**Fluorine interstitials in crystals that contain oxygen and their gap between filled and empty levels and defect formation energy**

Listed here are 10 fluorine interstitials in crystals that contain oxygen with their gap between filled and empty levels and defect formation energy. The values come from calculations with PBE, run in GPAW 26.7.0.

| crystal | crystal structure | defect | gap between filled and empty levels (eV) | defect formation energy (eV) |
|---|---|---|---|---|
| SiO2 | P4_2/mnm | F interstitial, cell of 25 atoms | 1.200 | 5.537 |
| GeSnO4 | Cmmm | F interstitial, cell of 25 atoms | 1.029 | 1.540 |
| AlFeBi2O6 | R3 | F interstitial, cell of 31 atoms | 0.467 | 0.321 |
| SiGeO4 | C222_1 | F interstitial, cell of 25 atoms | 0.409 | 0.430 |
| HfTiSi2O8 | Cmmm | F interstitial, cell of 25 atoms | 0.200 | 1.462 |
| ZnCu2O4 | I4_1/amd | F interstitial, cell of 29 atoms | 0.130 | 0.527 |
| TiSi2O6 | C222 | F interstitial, cell of 37 atoms | 0.055 | -0.075 |
| WO3 | ReO3 type | F interstitial, cell of 33 atoms | 0.000 | 1.152 |
| AlInO3 | P6_3/mmc | F interstitial, cell of 31 atoms | 0.000 | -0.256 |
| AlCuO2 | P6_3/mmc | F interstitial, cell of 33 atoms | 0.000 | -0.831 |

The defect formation energy ranges from -0.831 eV for the F interstitial in AlCuO2 to 5.537 eV for the F interstitial in SiO2. A higher defect formation energy goes, on the whole, with a larger gap between filled and empty levels.

Against the trend, the F interstitial in WO3 combines a higher defect formation energy than the F interstitial in AlFeBi2O6 (1.152 eV versus 0.321 eV) with a smaller gap between filled and empty levels (0.000 eV versus 0.467 eV). Among the 3 crystals that contain aluminium, the defect formation energy averages -0.255 eV. The remaining crystals average 1.510 eV.